**Data memo: density of states near the Fermi level, work function and mean nearest-neighbour distance of films with (110) faces**

Calculations with PBEsol in VASP 6.6.1 gave the density of states near the Fermi level, work function and mean nearest-neighbour distance shown below for 18 films with (110) faces.

```
crystal       crystal structure                     film  DOS within 0.2 eV of the Fermi level (states/eV per atom)  work function (eV)  mean nearest-neighbour distance (Å)
FeSi2(110)                    –   8 Å, Fe at the surface                                                        0.7               4.850                                2.312
Cs(110)                     fcc                   16.1 Å                                                        1.2               1.993                                5.309
Rh(110)                     fcc                   13.4 Å                                                        1.5               4.780                                2.612
NiAg(110)                     –   8 Å, Ag at the surface                                                        1.4               4.789                                2.562
ZnCu(110)             CsCl type                    8.2 Å                                                        0.3               4.756                                2.524
Ni4W(110)                  I4/m                    8.0 Å                                                        1.2               4.670                                2.451
Co2Ag(110)               I4/mmm                    5.7 Å                                                        0.8               4.691                                2.409
Fe4Co(110)                 I4/m                    8.9 Å                                                        0.8               4.154                                2.397
Ti2ZnPd(110)             P4/mmm                    9.0 Å                                                        1.5               4.621                                2.680
RaHf2(110)                    –  11 Å, Hf at the surface                                                        2.1               3.573                                2.949
ScAg(110)                     –   7 Å, Sc at the surface                                                        1.2               3.587                                2.858
AlCu(110)                P4/mmm                    9.8 Å                                                        0.4               4.553                                2.561
LaC2(110)                I4/mmm                   11.0 Å                                                        0.4               2.533                                1.737
AlRu(110)             CsCl type                   12.7 Å                                                        0.9               4.798                                2.567
PdRh(110)                P4/mmm                    9.6 Å                                                        1.8               5.202                                2.650
YHg(110)              CsCl type                   13.0 Å                                                        1.0               3.661                                3.130
AlNi2Pt(110)                  –   8 Å, Al at the surface                                                        0.8               4.626                                2.494
LiAl2Rh(110)            Heusler                    6.4 Å                                                        0.5               4.231                                2.544
```

Most crystals with a higher density of states near the Fermi level also show a larger mean nearest-neighbour distance. Rh(110) departs from the tendency relative to YHg(110): a higher density of states near the Fermi level (1.5 states/eV per atom against 1.0 states/eV per atom) with a smaller mean nearest-neighbour distance (2.612 Å against 3.130 Å).

Mean density of states near the Fermi level: 0.7 states/eV per atom for the 4 crystals that contain aluminium, 1.1 states/eV per atom for the rest. Of all entries, RaHf2(110) has the highest density of states near the Fermi level (2.1 states/eV per atom). The lowest belongs to ZnCu(110) (0.3 states/eV per atom).